Here are the calculated minimum direct gap and mean nearest-neighbour distance for 7 crystals that contain zirconium, obtained with HSE06 in VASP.

| crystal | structure | minimum direct gap (eV) | mean nearest-neighbour distance (Å) |
|---|---|---|---|
| Ba2ZrTiO6 | Fm-3m | 3.9 | 2.17 |
| Ba2ZrTiO6 | P4mm | 4.0 | 2.13 |
| Ba2ZrO4 | I4/mmm | 4.8 | 2.25 |
| ZrO2 | P4_2/nmc | 5.8 | 2.07 |
| ZrTeO | P4/nmm | 1.6 | 2.47 |
| ZrTiO4 | I-4m2 | 4.1 | 1.98 |
| ZrSO | P4/nmm | 1.6 | 2.37 |

ZrTeO has the largest mean nearest-neighbour distance in the table (2.47 Å). The smallest mean nearest-neighbour distance belongs to ZrTiO4 (1.98 Å). Crystals with a larger minimum direct gap mostly have a smaller mean nearest-neighbour distance, though not without exceptions. Compare Ba2ZrO4 with Ba2ZrTiO6 (P4mm): minimum direct gap 4.8 eV against 4.0 eV, mean nearest-neighbour distance 2.25 Å against 2.13 Å. The minimum direct gap of Ba2ZrO4 is larger, and still its mean nearest-neighbour distance is larger.